### Calculated effective hole mass, volume per atom, band gap and density of crystals of three elements

This section collects effective hole mass, volume per atom, band gap and density for 16 crystals of three elements. All values are my own PBE+D3(BJ) results from Quantum ESPRESSO 7.5.

```
crystal           hole mass (mₑ)  volume per atom (Å³)  band gap (eV)  density (g/cm³)
ZnPb3O4 (P4mm)             1.899                  18.3           1.58            8.540
ZnCd2Te3 (I-4m2)           0.164                  32.3           0.82            5.761
Cu2ICl (P4mm)              0.639                  21.4           0.94            5.603
CaPb2I6 (P3m1)             0.891                  41.0           2.34            5.471
SnPbP2 (P3m1)              0.399                  30.2           0.45            5.332
Ga7InSe8 (P3m1)            0.184                  25.1           0.61            5.115
AgSO3 (P2_1/m)             2.345                  12.8           1.37            4.870
Sb3As5O12 (P1)             2.853                  16.5           3.24            4.696
InClO (Pmmn)               1.427                  19.7           2.41            4.676
Ga2SeS (P6_3mc)            0.318                  22.9           1.19            4.535
NaSbTe2 (P3m1)             0.157                  37.9           0.50            4.378
SnPbCl6 (R3)               2.399                  29.4           2.51            3.803
Al4SeS3 (P3m1)             0.563                  22.2           1.29            2.650
AlB5N6 (R32)               1.001                   9.5           3.79            2.395
B6PN5 (P-6m2)              0.106                  10.2           0.50            2.260
Al6PN5 (P-6m2)             1.597                  16.5           1.26            2.210
```

- Crystals with a larger effective hole mass mostly have a larger band gap as well.
- AgSO3 and AlB5N6 go against this: AgSO3 has the larger effective hole mass of the two (2.345 mₑ against 1.001 mₑ), yet its band gap is smaller (1.37 eV against 3.79 eV).
- The effective hole mass ranges from 0.106 mₑ for B6PN5 to 2.853 mₑ for Sb3As5O12.

PBE+D3(BJ) usually gives band gaps that are smaller than those measured.